Films that contain oxygen, calculated mean nearest-neighbour distance and surface energy

The mean nearest-neighbour distance and surface energy below were calculated for 12 films that contain oxygen with CHGNet 0.3.0, using the chgnet package.

| crystal | crystal structure | film | mean nearest-neighbour distance (Å) | surface energy (J/m²) |
|---|---|---|---|---|
| SiGeO4(110) | I4_1md | 8.7 Å | 1.782 | 0.7 |
| GeSnO4(100) | P-42_1m | 4.6 Å | 1.823 | 0.7 |
| TiO2(010) | Pbca | 13.9 Å | 1.873 | 0.7 |
| Li2VAlO4(100) | Pmmn | 10.1 Å | 1.874 | 0.4 |
| LiCoO2(11-20) | R-3m | 5.7 Å | 1.903 | 0.8 |
| FeSbO4(110) | I4_1md | 4.7 Å | 1.950 | 0.8 |
| MgTa2O6(001) | P4_2/mnm | 18.4 Å | 1.951 | 1.6 |
| HfO2(100) | I4_1/amd | 6.0 Å | 1.984 | 0.9 |
| SnO2(110) | I4_1/amd | 5.7 Å | 2.003 | 0.9 |
| NaSbO3(11-20) | R-3 | 8.0 Å | 2.042 | 0.8 |
| Sr2PdO3(010) | Immm | 4.0 Å | 2.169 | 0.6 |
| Hf2S3O(001) | P2_1 | 6.6 Å | 2.239 | 0.5 |

Here surface energy says little about mean nearest-neighbour distance. The largest mean nearest-neighbour distance belongs to Hf2S3O(001) (2.239 Å), the smallest to SiGeO4(110) (1.782 Å).